**Computed elastic constant C13 and volume per atom for crystals that contain silicon**

The table holds 8 crystals that contain silicon. It lists their elastic constant C13 and volume per atom. Tblite was used to compute these with GFN1-xTB. The mean atomic mass is a property of the formula. The calculations do not produce it.

| crystal | structure | mean atomic mass (u) | C13 (GPa) | volume per atom (Å³) |
|---|---|---|---|---|
| Si2Ge3Sn | I-4m2 | 65.5 | 58 | 24.54 |
| Co3IrSi4 | R3 | 60.2 | 129 | 12.35 |
| Si2Sn | P-3m1 | 58.3 | 43 | 24.88 |
| Co6PdPtSi8 | R3 | 55.0 | 122 | 12.42 |
| SiGe | P6_3mc | 50.4 | 41 | 23.14 |
| Co3RhSi4 | R3 | 49.0 | 138 | 12.20 |
| Si7Ge5 | P3m1 | 46.6 | 40 | 22.91 |
| HfSi5N8 | R-3m | 30.8 | 130 | 9.41 |

Co3RhSi4 has the highest elastic constant C13 in the table, at 138 GPa. Si7Ge5 has the lowest, at 40 GPa. Crystals with a larger volume per atom mostly have a lower elastic constant C13. This is a tendency, not a strict rule.

Compare Si2Ge3Sn with Si7Ge5. The volume per atom is larger for Si2Ge3Sn, at 24.54 Å³ against 22.91 Å³. The elastic constant C13 of Si2Ge3Sn, 58 GPa, is nevertheless higher than that of Si7Ge5, 40 GPa. The mean elastic constant C13 is 130 GPa for the 3 crystals that contain cobalt. It is 62 GPa for the others.